Calculations with PBE, performed in Quantum ESPRESSO, yield the formation energy, lattice parameter a and band gap of the 15 crystals of space group Fd-3m that contain oxygen listed below. Unlike the other columns, the mean atomic mass is obtained from the formula and not from calculation.

```
crystal	formation energy (eV/atom)	a (Å)	band gap (eV)	mean atomic mass (u)
In2CO	0.102	9.629	0.00	64
Ru3O4	-0.385	8.659	0.00	52
Hg2Pt2O7	-0.406	10.301	0.00	82
FeNiO2	-0.588	8.484	0.00	37
Hg2Ru2O7	-0.689	10.294	0.00	65
Cd2Bi2O7	-0.863	10.844	0.00	69
Co3O4	-1.020	8.101	0.27	34
Cd2Sb2O7	-1.277	10.451	0.37	53
Sn2Sb2O7	-1.289	10.644	2.09	54
Fe3O4	-1.298	8.402	0.00	33
Sn2Bi2O7	-1.409	10.755	2.73	70
MnO2	-1.642	8.137	0.61	29
In2Si2O7	-2.113	9.528	1.86	36
Ta2Cd2O7	-2.241	10.501	2.04	64
Lu2Ge2O7	-2.623	9.855	3.36	55
```

The formation energy and the band gap tend to move in opposite directions across the table. Of Co3O4 and Fe3O4, it is Co3O4 that has the higher formation energy (-1.020 eV/atom, against -1.298 eV/atom for Fe3O4). Its band gap, however, is larger: 0.27 eV against 0.00 eV.

Likewise, Sn2Sb2O7 has a higher formation energy than MnO2, at -1.289 eV/atom compared with -1.642 eV/atom, but the band gap of Sn2Sb2O7 (2.09 eV) is larger than that of MnO2 (0.61 eV). A similar formation energy does not imply a similar band gap. For Sn2Sb2O7 and Fe3O4 the formation energy is -1.289 eV/atom and -1.298 eV/atom, while the band gap is 2.09 eV and 0.00 eV. Measured band gaps are usually larger than those calculated with PBE.